The lattice parameter a, elastic constant C44, density and minimum optical phonon frequency of 15 crystals of the Cu3Au type were calculated with r2SCAN in VASP 6.6.1 and are tabulated below.

```
crystal	a (Å)	C44 (GPa)	density (g/cm³)	min. optical phonon at Γ (cm⁻¹)
ScPt3	3.98	122.6	16.55	121.0
YPd3	4.10	72.8	9.84	121.8
Ni3Si	3.47	148.5	8.14	211.6
AlNi3	3.53	150.6	7.69	219.1
TaCo3	3.60	188.8	12.71	176.1
BaIn3	5.00	25.3	6.42	24.6
ThPb3	4.90	27.9	12.07	67.8
NiAu3	3.98	31.6	17.05	83.9
CaIn3	4.69	26.2	6.19	75.4
ScIr3	3.93	181.0	17.05	122.4
CdPt3	4.01	76.9	17.96	111.4
InAu3	4.19	16.9	15.90	44.6
Cu3Pt	3.69	84.3	12.77	141.7
Pt3Sn	4.03	74.6	17.87	87.0
ThPt3	4.22	41.9	18.07	91.7
```

In most cases the elastic constant C44 is higher where the minimum optical phonon frequency is higher. Although the minimum optical phonon frequency of YPd3 is higher than that of CdPt3 (121.8 cm⁻¹ against 111.4 cm⁻¹), its elastic constant C44 is lower (72.8 GPa against 76.9 GPa).

Crystals that contain indium, 3 in number, average an elastic constant C44 of 22.8 GPa, the others 100.1 GPa. The minimum optical phonon frequency of YPd3 (121.8 cm⁻¹) is close to that of ScIr3 (122.4 cm⁻¹), while the elastic constant C44 is 72.8 GPa and 181.0 GPa respectively.